Table of formation energy, density of states near the Fermi level and lattice parameter c for crystals of space group Pmmm that contain boron

This table covers 6 crystals of space group Pmmm that contain boron. Their formation energy, density of states near the Fermi level and lattice parameter c were calculated with r2SCAN using VASP 6.6.1. Mean atomic masses in the table come directly from the formulas, not from the calculations.

| crystal | mean atomic mass (u) | formation energy (eV/atom) | DOS within 0.2 eV of the Fermi level (states/eV per atom) | c (Å) |
|---|---|---|---|---|
| Cr3AlB4 | 28.3 | -0.3539 | 0.40 | 8.049 |
| CdSiB4 | 30.6 | 0.6142 | 0.19 | 5.353 |
| Cr3GaB4 | 33.6 | -0.2442 | 0.47 | 8.037 |
| GaCdB4 | 37.6 | 0.4936 | 0.23 | 5.405 |
| CdGeB4 | 38.0 | 0.5912 | 0.21 | 5.408 |
| CdSnB4 | 45.7 | 0.5950 | 0.26 | 5.469 |

Crystals with a larger lattice parameter c tend to have a higher density of states near the Fermi level as well. Against the trend, Cr3AlB4 combines a larger lattice parameter c than Cr3GaB4 (8.049 Å versus 8.037 Å) with a lower density of states near the Fermi level (0.40 states/eV per atom versus 0.47 states/eV per atom). Cr3AlB4 shows the largest lattice parameter c in the table (8.049 Å), while CdSiB4 shows the smallest (5.353 Å). Replacing one element by the next in its group raises the lattice parameter c at each step: CdSiB4 5.353 Å, CdGeB4 5.408 Å, CdSnB4 5.469 Å.